Consider the following 14 point defects in crystals that contain selenium. Their maximum gap near the Fermi level and maximum shift of a host atom were calculated using CP2K at the rev-vdW-DF2 level, and the results are given in the table.

| crystal | crystal structure | defect | max. gap near the Fermi level (eV) | max. shift of a host atom (Å) |
|---|---|---|---|---|
| Hf5SeS9 | P3m1 | Se-on-S antisite (site 9 of 9), cell of 45 atoms | 0.513 | 0.052 |
| Ge2PbTe2Se | P3m1 | Se-on-Te antisite (6-fold site), cell of 24 atoms | 0.694 | 0.151 |
| In2SeS | R3m | In interstitial, cell of 29 atoms | 0.202 | 0.532 |
| Bi2SeO2 | I4/mmm | H interstitial, cell of 26 atoms | 0.414 | 0.504 |
| Ge2Sb2Se5 | – | Sb-on-Ge antisite, sheet, cell of 36 atoms | 0.656 | 0.142 |
| WMoSe4 | P-6m2 | W-on-Se antisite (next to 3 W), cell of 24 atoms | 0.446 | 0.165 |
| W3Se2S4 | P3m1 | Se-on-S antisite (site 4 of 4), cell of 36 atoms | 0.823 | 0.037 |
| SnPbTeSe | R3m | Sn vacancy, cell of 27 atoms | 0.478 | 0.199 |
| WMoTe2Se2 | P-6m2 | Se-on-W antisite, cell of 24 atoms | 0.248 | 0.189 |
| Se | P3_121 | H interstitial, +3% biaxial strain in the (0001) plane, cell of 28 atoms | 0.398 | 0.508 |
| W2Mo2SeS7 | Pm | S-on-Mo antisite (next to 6 S), cell of 24 atoms | 0.455 | 0.069 |
| GeSb2Se4 | R3m | Ge vacancy, cell of 27 atoms | 0.289 | 0.205 |
| WMoSe3S | P3m1 | Mo vacancy, cell of 23 atoms | 0.312 | 0.070 |
| W3MoSe6S2 | Cm | Se-on-S antisite (site 2 of 2), cell of 24 atoms | 0.889 | 0.033 |

Looking down the maximum gap near the Fermi level column, the values run from 0.202 eV for the In interstitial in In2SeS up to 0.889 eV for the Se-on-S antisite in W3MoSe6S2. The maximum gap near the Fermi level and the maximum shift of a host atom broadly move in opposite directions: the crystals with a larger maximum gap near the Fermi level are, for the most part, those with a smaller maximum shift of a host atom. This does not hold for every pair. Although the maximum gap near the Fermi level of the Sn vacancy in SnPbTeSe (0.478 eV) is larger than that of the Mo vacancy in WMoSe3S (0.312 eV), the maximum shift of a host atom of the Sn vacancy in SnPbTeSe is larger: 0.199 Å against 0.070 Å.